## Calculated density of states near the Fermi level and formation energy of crystals of space group Pmc2_1

Below are 11 crystals of space group Pmc2_1. The density of states near the Fermi level and formation energy shown for them are PBEsol results from VASP.

| crystal | DOS within 0.2 eV of the Fermi level (states/eV per atom) | formation energy (eV/atom) |
|---|---|---|
| TaAl2Pt | 0.5 | -0.463 |
| CrCoAs2 | 0.7 | -0.276 |
| ZrNiGe2 | 0.6 | -0.409 |
| HfWSi2 | 0.6 | -0.396 |
| NbAl2Pt | 0.5 | -0.503 |
| Rh2SiGe | 0.3 | -0.718 |
| NiPdPtSi | 0.6 | -0.380 |
| Pt2SiGe | 0.2 | -0.608 |
| ZrHfSi2 | 0.2 | -0.964 |
| TiAl2Rh | 0.8 | -0.600 |
| PdPtSiGe | 0.3 | -0.590 |

Now compare the density of states near the Fermi level with the formation energy. Crystals whose density of states near the Fermi level is higher mostly have a higher formation energy too. This is a tendency, not a strict rule. TiAl2Rh and TaAl2Pt break the pattern. The density of states near the Fermi level of TiAl2Rh is higher: 0.8 states/eV per atom against 0.5 states/eV per atom. But its formation energy is lower: -0.600 eV/atom against -0.463 eV/atom. In the table, CrCoAs2 has the highest formation energy. That value is -0.276 eV/atom. At the other end sits ZrHfSi2, with -0.964 eV/atom.